**Calculated minimum direct gap and ionisation energy of films with (11-20) faces that contain sulfur**

The table below gives the minimum direct gap and ionisation energy of 14 films with (11-20) faces that contain sulfur, all calculated with HSE06@PBE in GPAW. These calculations start from structures relaxed earlier with r2SCAN.

| crystal | crystal structure | film | minimum direct gap (eV) | ionisation energy (eV) |
|---|---|---|---|---|
| PbS(11-20) | P6_3mc | 8.2 Å | 2.0 | 5.00 |
| HgPbS2(11-20) | R3m | 6.1 Å | 2.2 | 5.88 |
| KInS2(11-20) | R-3m | 5.8 Å | 2.7 | 5.30 |
| ZnPbS2(11-20) | R3m | 5.8 Å | 2.8 | 5.91 |
| CdZnS2(11-20) | R3m | 9.9 Å | 2.9 | 6.69 |
| CsLuS2(11-20) | R-3m | 5.9 Å | 2.9 | 4.51 |
| Ca3SeS2(11-20) | P-6m2 | 10.0 Å | 3.0 | 5.02 |
| KBiS2(11-20) | R-3m | 4.2 Å | 3.2 | 5.00 |
| Zn2BeSeS2(11-20) | P3m1 | 5.6 Å | 3.4 | 6.67 |
| Mg4Se3S(11-20) | P-6m2 | 4.5 Å | 3.5 | 6.48 |
| MgZnSeS(11-20) | R3m | 8.0 Å | 3.5 | 6.72 |
| KYS2(11-20) | R-3m | 4.1 Å | 4.1 | 6.02 |
| ZnS(11-20) | wurtzite | 3.8 Å | 4.3 | 7.16 |
| Zn2BeS3(11-20) | P3m1 | 3.7 Å | 4.6 | 7.20 |

The ionisation energy ranges from 4.51 eV for CsLuS2(11-20) up to 7.20 eV for Zn2BeS3(11-20). In most cases a higher ionisation energy goes with a larger minimum direct gap, although there are exceptions. The trend breaks down for ZnPbS2(11-20) and KBiS2(11-20). Although ZnPbS2(11-20) has the higher ionisation energy of the two (5.91 eV and 5.00 eV), its minimum direct gap is smaller than that of KBiS2(11-20) (2.8 eV and 3.2 eV).